# Calculated defect formation energy and outward shift of the neighbours of point defects in crystals that contain magnesium

The table brings together 10 point defects in crystals that contain magnesium and their defect formation energy and outward shift of the neighbours, every figure the result of a calculation with SevenNet-l3i5, run in SevenNet.

```
crystal     crystal structure                                                                  defect  defect formation energy (eV)  mean outward shift of neighbours (Å)
Mg4TeSeS2                P3m1                     Mg vacancy (next to 3 S and 1 Te), cell of 31 atoms                           3.9                                   0.0
BaMg2Bi2                P-3m1  Ba vacancy, +1.5% biaxial strain in the (0001) plane, cell of 29 atoms                           2.6                                   0.0
MgTiB2O6                  R-3                                     Ti-on-Mg antisite, cell of 40 atoms                           0.7                                  −0.1
MgGeN2                 Pna2_1                               N vacancy (site 2 of 2), cell of 31 atoms                           2.9                                  −0.1
MgZnCd2O4                P3m1                     O vacancy (next to 1 Cd and 3 Mg), cell of 31 atoms                           4.7                                   0.0
MgGaInO4                  R3m                                            Mg vacancy, cell of 27 atoms                           8.4                                   0.1
MgCd5S6                  P3m1                                     Cd-on-Mg antisite, cell of 48 atoms                           1.5                                   0.1
Mg2SnS3                  Immm                               S vacancy (site 2 of 2), cell of 29 atoms                           2.2                                   0.0
MgZnCd2S4                  Pm                                     Cd-on-Zn antisite, cell of 32 atoms                           0.2                                   0.2
MgZn2Cd3O6               P3m1                       Zn-on-Cd antisite (site 3 of 3), cell of 48 atoms                          −1.0                                  −0.2
```

The outward shift of the neighbours and the defect formation energy show no clear relation to each other here. These energies are for neutral defects, with atoms exchanged against the pure elements.